Survey of maximum atomic spin moment, density of states near the Fermi level and change in volume per atom in point defects in crystals that contain molybdenum

We ran PBE calculations in VASP for 11 point defects in crystals that contain molybdenum. The table gives the resulting maximum atomic spin moment, density of states near the Fermi level and change in volume per atom for each of them.

| crystal | crystal structure | defect | max. spin moment of an atom (μB) | DOS within 0.4 eV of the Fermi level (states/eV per atom) | change in volume (%) |
|---|---|---|---|---|---|
| MoO2 | P4_2/mnm | Ta-doped, cell of 24 atoms | 1.9 | 0.39 | 0.96 |
| HfV2MoO8 | Cmmm | Ti-doped, cell of 24 atoms | 1.5 | 0.41 | 0.75 |
| HfMoC | P3m1 | Mn-doped, cell of 27 atoms | 2.3 | 0.56 | -2.08 |
| Al2CoMo | P4/mmm | Fe-doped, cell of 32 atoms | 2.5 | 0.63 | -0.88 |
| AlMo3 | Pm-3n | 25% Mn | 2.7 | 0.63 | -0.24 |
| Mo | bcc | 6.25% Fe | 2.3 | 0.70 | -1.49 |
| TaMo | Cmmm | 12.5% Fe | 1.0 | 0.73 | -1.62 |
| Ti3CoRuMo | P4mm | 16.7% Ta, +0.5% biaxial strain in the (001) plane | 0.4 | 0.75 | 0.55 |
| Co6WMo | P-6m2 | 8.33% Ni | 0.4 | 0.92 | 0.18 |
| Co3Mo | P6_3/mmc | Ru-doped, cell of 24 atoms | 0.5 | 0.94 | 1.58 |
| NiMoSi | half-Heusler | 25% Co | 0.9 | 1.06 | -0.73 |

Splitting the table helps here: crystals that contain cobalt (4 of them) average 0.9 μB in maximum atomic spin moment, the remaining ones 1.8 μB. There is a general tendency for a higher density of states near the Fermi level to come with a smaller maximum atomic spin moment, with some exceptions.

Compare AlMo3 with 25% Mn with Ta-doped MoO2: the density of states near the Fermi level is higher for AlMo3 with 25% Mn (0.63 states/eV per atom against 0.39 states/eV per atom), while the maximum atomic spin moment is larger (2.7 μB against 1.9 μB). Fe-doped Al2CoMo and Ti-doped HfV2MoO8 break the pattern as well: Fe-doped Al2CoMo has the higher density of states near the Fermi level (0.63 states/eV per atom against 0.41 states/eV per atom), yet its maximum atomic spin moment is larger than that of Ti-doped HfV2MoO8 (2.5 μB against 1.5 μB).